Crystals with the half-Heusler structure: density, lattice parameter a and minimum direct gap

In this section we compare 17 crystals with the half-Heusler structure. With vdW-DF-cx in SIESTA 5.4.2, we calculate their density, lattice parameter a and minimum direct gap, which the table lists.

| crystal | density (g/cm³) | a (Å) | minimum direct gap (eV) |
|---|---|---|---|
| HfNiSn | 10.61 | 6.06 | 1.15 |
| NbRhGe | 8.49 | 5.94 | 0.99 |
| ScNiSb | 6.70 | 6.07 | 1.30 |
| ScPdAs | 6.64 | 6.09 | 0.71 |
| TiPtSi | 8.90 | 5.87 | 1.77 |
| HfPtSi | 11.96 | 6.07 | 2.11 |
| VCoSi | 5.83 | 5.40 | 1.06 |
| NbRhSn | 8.92 | 6.16 | 0.87 |
| CaMgGe | 2.95 | 6.76 | 1.37 |
| HfNiGe | 10.43 | 5.82 | 1.28 |
| NbRhPb | 10.97 | 6.25 | 0.96 |
| SrMgGe | 3.56 | 7.01 | 0.92 |
| NbRhSi | 7.33 | 5.88 | 0.75 |
| HfNiSi | 9.26 | 5.75 | 1.14 |
| ScPdP | 5.73 | 5.96 | 1.15 |
| ZrPtSi | 9.20 | 6.10 | 1.84 |
| ScPdSb | 7.15 | 6.33 | 1.14 |

We find no clear connection between the minimum direct gap and the density of these crystals. The largest minimum direct gap we find is that of HfPtSi, 2.11 eV, and the smallest minimum direct gap is that of ScPdAs, 0.71 eV. With a minimum direct gap of 1.30 eV for ScNiSb and 1.28 eV for HfNiGe, the two crystals are almost equal in this respect, yet the density is 6.70 g/cm³ for ScNiSb and 10.43 g/cm³ for HfNiGe.